Calculated volume per atom and maximum atomic spin moment of crystals of space group Fm-3m

Using VASP 6.6.1 at the PBE+U level, the volume per atom and maximum atomic spin moment were obtained for 11 crystals of space group Fm-3m. They are listed below.

```
crystal     volume per atom (Å³)  max. spin moment of an atom (μB)
Cs2NaGdF6                  19.90                              6.83
Rb2NaCrF6                  15.86                              2.91
Ba2YVO6                    14.43                              0.00
Ni6CuO8                     9.80                              1.75
Rb2CrInF6                  18.94                              2.95
Cs2KNiF6                   18.91                              2.33
Gd6Tl23B                   30.53                              7.03
Hf3CoO4F6                  11.03                              2.79
Sr2CrReO6                  12.45                              2.73
Cs3FeF6                    22.26                              4.42
Gd6Mg7Cu16                 18.07                              7.00
```

Of all the entries, Gd6Tl23B has the largest volume per atom, at 30.53 Å³. The smallest is that of Ni6CuO8, at 9.80 Å³. On the whole, the maximum atomic spin moment is larger where the volume per atom is larger. Ba2YVO6 and Hf3CoO4F6 go against this: Ba2YVO6 has the larger volume per atom (14.43 Å³ against 11.03 Å³), yet its maximum atomic spin moment is smaller (0.00 μB against 2.79 μB). The mean volume per atom is 11.93 Å³ over the 4 crystals that contain oxygen and 20.64 Å³ over the remainder.